Crystals of space group P-62m: densities

Calculated densities for 11 crystals of space group P-62m. Method: PET-OMAD-S. Code: UPET. Mean atomic mass was taken from the chemical formula. No calculation involved.

| crystal | density (g/cm³) | mean atomic mass (u) |
|---|---|---|
| CaHgSb | 7.49 | 120.8 |
| Pt6Si2Pb | 16.66 | 159.3 |
| HfRhGe | 12.25 | 118.0 |
| SrF2 | 4.86 | 41.9 |
| Pt6Si2Sn | 16.08 | 149.5 |
| YAlPd | 6.35 | 74.1 |
| V10Si3Sn3 | 6.72 | 59.4 |
| Sc6FeSb2 | 4.99 | 63.2 |
| K5NaSe3 | 2.37 | 50.6 |
| Pt6Si2Ge | 16.37 | 144.4 |
| YMgGa | 4.62 | 61.0 |

Density runs from 2.37 g/cm³ for K5NaSe3 up to 16.66 g/cm³ for Pt6Si2Pb. Sorting by density roughly sorts by mean atomic mass too. A higher density mostly goes with a higher mean atomic mass. Compare V10Si3Sn3 and Sc6FeSb2. V10Si3Sn3 has the higher density, 6.72 g/cm³ against 4.99 g/cm³. But its mean atomic mass is lower, 59.4 u against 63.2 u. Density of Sc6FeSb2 is lower than that of V10Si3Sn3. This is despite its heavier atoms. The reason is the volume per atom: 21.05 Å³ for Sc6FeSb2, 14.68 Å³ for V10Si3Sn3. Density is mean atomic mass divided by that volume. Split the table. The 3 crystals that contain platinum have a mean density of 16.37 g/cm³. The remaining ones have 6.21 g/cm³. Series with one element swapped down its group: Pt6Si2Ge 16.37 g/cm³, Pt6Si2Sn 16.08 g/cm³, Pt6Si2Pb 16.66 g/cm³. Density has no consistent trend.